The table below lists the minimum optical phonon frequency, maximum zone-centre phonon frequency without LO shift, Fermi velocity and volume per atom of 8 crystals with the Heusler structure. I calculated all values with PBE in SIESTA 5.4.2.

| crystal | min. optical phonon at Γ (cm⁻¹) | max. phonon at Γ, no LO shift (cm⁻¹) | mean Fermi velocity (×10⁵ m/s) | volume per atom (Å³) |
|---|---|---|---|---|
| Li2CdPb | 71.21 | 291.48 | 10.70 | 19.9 |
| Li2CdSn | 85.36 | 338.63 | 9.54 | 18.8 |
| LiCrRu2 | 89.00 | 514.46 | 3.46 | 12.4 |
| LiPd2As | 101.97 | 313.71 | 5.37 | 14.7 |
| Li2CdGe | 108.34 | 365.26 | 8.81 | 16.6 |
| LiPd2Ge | 117.71 | 415.09 | 7.15 | 14.2 |
| AlNi2Ge | 125.72 | 286.41 | 6.97 | 12.4 |
| Al2CoRu | 217.36 | 354.10 | 4.45 | 12.7 |

A larger volume per atom usually goes with a higher Fermi velocity here. Compare Al2CoRu with AlNi2Ge. Although Al2CoRu has the larger volume per atom, 12.7 Å³ against 12.4 Å³, its Fermi velocity of 4.45 ×10⁵ m/s is lower than that of AlNi2Ge, 6.97 ×10⁵ m/s.

Measured volumes are usually a little smaller than those from PBE, so the densities here are likely slightly too low.